Calculated maximum zone-centre phonon frequency without LO shift and minimum optical phonon frequency of crystals of three elements

Calculations with PET-MAD-S 1.6+D3(BJ) in UPET provide the maximum zone-centre phonon frequency without LO shift and minimum optical phonon frequency of the 11 crystals of three elements shown in the table below. It should be kept in mind that the mean atomic mass is determined by the formula, not by the calculations.

```
crystal,structure,"max. phonon at Γ, no LO shift (cm⁻¹)",mean atomic mass (u),min. optical phonon at Γ (cm⁻¹)
B2PN,Pmc2_1,952,17,269.3
YSc4N5,C2/m,627,34,178.9
LiCoO2,R-3m,607,24,246.4
W4Se5O3,Cm,576,98,13.3
MgZnO2,P-4m2,556,30,188.6
CaPbF4,P4/nmm,457,54,-95.8
Al2SeS,P3m1,456,41,22.2
MgHgS2,P-4m2,359,72,53.1
HfSeS,P-3m1,319,97,15.5
Mg4HgTe5,Imm2,283,94,23.2
Ta3SeI7,P6_3mc,279,137,16.3
```

The minimum optical phonon frequency is highest for B2PN, at 269.3 cm⁻¹, and lowest for CaPbF4, at -95.8 cm⁻¹. Crystals with a higher minimum optical phonon frequency tend, on the whole, to have a lower mean atomic mass. Ta3SeI7 departs from this tendency. Its minimum optical phonon frequency is higher than that of CaPbF4 (16.3 cm⁻¹ against -95.8 cm⁻¹), yet its mean atomic mass is higher (137 u against 54 u). Separating out the 4 crystals that contain selenium gives a mean minimum optical phonon frequency of 16.8 cm⁻¹ for this group and 123.4 cm⁻¹ for the others.

A negative phonon frequency in the table stands for an imaginary one. It follows that the corresponding structure is not stable in this form.